For 8 crystals of space group C2/m the density and mean nearest-neighbour distance were computed with PBEsol, using VASP, and the results are listed below. The mean atomic mass column comes from the chemical formula alone, not from the calculations.

```
crystal      density (g/cm³)  mean nearest-neighbour distance (Å)  mean atomic mass (u)
HfSiO4                  6.29                                 1.75                    45
Y2O3                    5.56                                 2.22                    45
Al4Ni3                  4.81                                 2.39                    41
CoCu3                   9.34                                 2.46                    62
Ta2Nb5P7                7.78                                 2.48                    75
Cu5Pt                  11.72                                 2.52                    85
Sr4Mg2P3Cl3             2.97                                 2.66                    50
AgAu4                  17.60                                 2.86                   179
```

In most cases, a crystal whose mean atomic mass is higher also has a mean nearest-neighbour distance that is larger. The trend does not hold everywhere. Ta2Nb5P7 has a higher mean atomic mass than Sr4Mg2P3Cl3 (75 u vs. 50 u), and still its mean nearest-neighbour distance (2.48 Å) is smaller than that of Sr4Mg2P3Cl3 (2.66 Å). The largest mean nearest-neighbour distance in the table belongs to AgAu4 (2.86 Å), and the smallest to HfSiO4 (1.75 Å).